### Computed mean nearest-neighbour distance and net spin moment per atom across single layers

Here we collect 9 single layers and their mean nearest-neighbour distance and net spin moment per atom. Every value was calculated with rev-vdW-DF2, using VASP.

| crystal | mean nearest-neighbour distance (Å) | net moment per atom (μB) |
|---|---|---|
| CoI2O8 | 1.83 | 0.051 |
| CuSn3O4 | 2.06 | 0.061 |
| CrAlCl2O2 | 2.06 | 0.500 |
| CrPSe4 | 2.29 | 0.500 |
| ScFeCl6 | 2.41 | 0.625 |
| NiIBr | 2.61 | 0.667 |
| Mn2TeSe | 2.42 | 0.694 |
| LiFeI4 | 2.77 | 0.737 |
| VCrCl2O2 | 2.09 | 0.833 |

On the whole, the mean nearest-neighbour distance and the net spin moment per atom go up together: a larger mean nearest-neighbour distance tends to come with a larger net spin moment per atom. NiIBr and VCrCl2O2 do not follow this. The mean nearest-neighbour distance of NiIBr is larger (2.61 Å versus 2.09 Å), but its net spin moment per atom of 0.667 μB is smaller than the 0.833 μB of VCrCl2O2.

In terms of net spin moment per atom, CoI2O8 sits at the low end with 0.051 μB and VCrCl2O2 at the high end with 0.833 μB. Crystals that contain oxygen (4 of them) have a mean net spin moment per atom of 0.361 μB, compared with 0.645 μB for the others. For CrAlCl2O2 and VCrCl2O2 the mean nearest-neighbour distance is nearly the same (2.06 Å vs. 2.09 Å), but the net spin moment per atom differs noticeably (0.500 μB vs. 0.833 μB).